Below are 9 sheets that contain bismuth with their ionisation energy and band gap. Each value was computed in VASP at the LAK level. Geometry relaxation was done separately, using PBE.

```
crystal	ionisation energy (eV)	band gap (eV)
SrBi2O4	4.910	3.1
BiI3	6.846	3.0
Bi2S3	6.827	1.7
Bi2Te3	5.571	1.4
BiSbTeSe2	5.758	1.2
Bi3Sb3Se8S	5.764	1.1
Bi2Sb2TeSe5	5.787	1.1
BiSb3Te6	5.120	1.0
InBiTeSe2	6.165	0.2
```

In this set, the band gap does not follow the ionisation energy. The band gap spans from 0.2 eV for InBiTeSe2 to 3.1 eV for SrBi2O4.